Table of formation energy, mean nearest-neighbour distance and density for crystals that contain iridium

Below are the formation energy, mean nearest-neighbour distance and density of 19 crystals that contain iridium. These were computed, not measured. We used PBE as run in VASP. We did not calculate the mean atomic mass. We read it off the chemical formula.

\begin{tabular}{lrrrrr}
\hline
crystal & structure & formation energy (eV/atom) & mean atomic mass (u) & mean nearest-neighbour distance (Å) & density (g/cm³) \\
\hline
CuIr2P2I2 & F-43m & -0.0511 & 109 & 2.424 & 7.960 \\
Al5CuIr & P-6m2 & -0.1949 & 56 & 2.647 & 6.079 \\
IrTeSe & Pmn2\_1 & -0.2154 & 133 & 2.582 & 9.899 \\
IrTeSe & Cm & -0.2860 & 133 & 2.565 & 9.918 \\
Ir3TeSe5 & Cm & -0.3133 & 122 & 2.515 & 9.723 \\
VIr6Re & P-6m2 & -0.3467 & 174 & 2.698 & 20.182 \\
Y4MgScIr2 & R-3m & -0.3578 & 101 & 3.040 & 7.372 \\
PdIrGe2 & Pmc2\_1 & -0.4075 & 111 & 2.495 & 11.317 \\
CoNi6IrSi4Ge4 & Pm & -0.4139 & 63 & 2.334 & 7.893 \\
NiIr2RuSi8 & Cm & -0.4147 & 64 & 2.400 & 7.115 \\
CoIr2RuSi8 & P2/m & -0.4171 & 64 & 2.369 & 7.184 \\
Al12CuIr3 & Pmm2 & -0.4762 & 60 & 2.502 & 6.419 \\
Pd5IrSi2Ge & Amm2 & -0.5573 & 95 & 2.456 & 10.560 \\
ScIrSi3 & I4mm & -0.6233 & 64 & 2.457 & 6.475 \\
Pt2RhIrO8 & Pmmm & -0.6442 & 68 & 1.986 & 10.187 \\
Ir3RuO8 & R-3 & -0.7781 & 67 & 2.006 & 11.249 \\
LiScIr4O8 & F-43m & -1.0775 & 68 & 2.072 & 9.252 \\
TaIr3O8 & Cmmm & -1.3059 & 74 & 1.999 & 10.822 \\
NbIr2WO8 & Pmmm & -1.5418 & 66 & 2.004 & 9.550 \\
\hline
\end{tabular}

We saw a tendency in the table. Where the formation energy was higher, the mean nearest-neighbour distance was mostly larger too. Compare CuIr2P2I2 with Y4MgScIr2. The formation energy of CuIr2P2I2 was −0.0511 eV/atom, that of Y4MgScIr2 was −0.3578 eV/atom. The mean nearest-neighbour distance came to 2.424 Å and 3.040 Å. So the mean nearest-neighbour distance of CuIr2P2I2 was smaller, against the tendency.